## Crystals that contain niobium: volumes per atom

This table holds calculated values of the volumes per atom for 9 crystals that contain niobium. The calculations were done in VASP 6.6.1 at the PBE level. We should keep in mind that the mean atomic mass comes from the formula alone, not from the calculations.

| crystal | structure | mean atomic mass (u) | volume per atom (Å³) |
|---|---|---|---|
| TiNbTe3 | cubic perovskite | 104.7 | 28.54 |
| Nb2MoTe6 | P1 | 116.4 | 28.38 |
| Nb2MoTe6 | P-3m1 | 116.4 | 28.14 |
| NbPdSe4 | P4/mmm | 85.9 | 23.01 |
| NbFe3Sn | Pm-3m | 75.8 | 20.22 |
| NbAg4 | P-3m1 | 104.9 | 17.77 |
| LiNbP2 | P-6m2 | 40.4 | 15.45 |
| Li3NbP2 | P6/mmm | 29.3 | 13.24 |
| NbB3 | Cu3Au type | 31.3 | 9.10 |

TiNbTe3 has the largest volume per atom of the table, 28.54 Å³. At the other end is NbB3, with 9.10 Å³. There is a general tendency for the volume per atom to be larger in crystals whose mean atomic mass is higher. Not every pair follows this. Although Nb2MoTe6 (P-3m1) has a higher mean atomic mass than TiNbTe3 (116.4 u against 104.7 u), its volume per atom is smaller (28.14 Å³ against 28.54 Å³). NbAg4 and NbPdSe4 form a further exception. The mean atomic mass of NbAg4 is higher (104.9 u against 85.9 u for NbPdSe4), while the volume per atom of NbAg4 is smaller, with 17.77 Å³ against 23.01 Å³. PBE usually gives volumes slightly larger than measured, and so densities slightly too low.